**Computed bulk modulus, Debye temperature and minimum optical phonon frequency of crystals that contain yttrium**

For 15 crystals that contain yttrium the bulk modulus, Debye temperature and minimum optical phonon frequency were computed with PET-OMAD-S, using UPET 0.3.1, and the results are listed below.

| crystal | structure | bulk modulus (GPa) | elastic Debye temperature (K) | min. optical phonon at Γ (cm⁻¹) |
|---|---|---|---|---|
| YTaSe4 | P2/c | 64.60 | 214.2 | 49 |
| YInCu2 | Heusler | 90.39 | 277.9 | 108 |
| YGaN2 | P-4m2 | 135.92 | 327.5 | 159 |
| YRh3C | Pm-3m | 205.18 | 396.8 | 134 |
| NaYO2 | R-3m | 84.92 | 458.5 | 125 |
| KYO2 | R-3m | 83.83 | 461.9 | 102 |
| YSc2In3N6 | P3m1 | 177.69 | 548.7 | 67 |
| YSc2Ga2N5 | R3m | 194.06 | 552.4 | 73 |
| Y2ScInN4 | R3m | 173.61 | 561.5 | 93 |
| Y2Sc2InN5 | C2/m | 171.15 | 614.8 | 99 |
| YSc2InN4 | R-3m | 177.12 | 627.1 | 101 |
| Y2Sc4InN7 | Cm | 182.64 | 673.5 | 115 |
| YSc2N3 | C2/m | 187.75 | 759.2 | 145 |
| YSc2AlN4 | I4/mmm | 195.38 | 776.9 | −222 |
| YVB4 | Pmmm | 192.68 | 814.9 | 246 |

At the top end of the minimum optical phonon frequency column sits YVB4 with 246 cm⁻¹. At the bottom end sits YSc2AlN4 with −222 cm⁻¹. The bulk modulus does not say much about the minimum optical phonon frequency here. The two do not follow any clear pattern. YSc2Ga2N5 and YSc2AlN4 almost match in bulk modulus (194.06 GPa, 195.38 GPa), and still the minimum optical phonon frequency separates them clearly (73 cm⁻¹, −222 cm⁻¹).

A quick note on reading the phonon table: imaginary frequencies are listed as negative numbers, and any one of them means the structure isn't stable in this form. These calculations do not show which of the crystals can be made in practice, and some are known only on paper.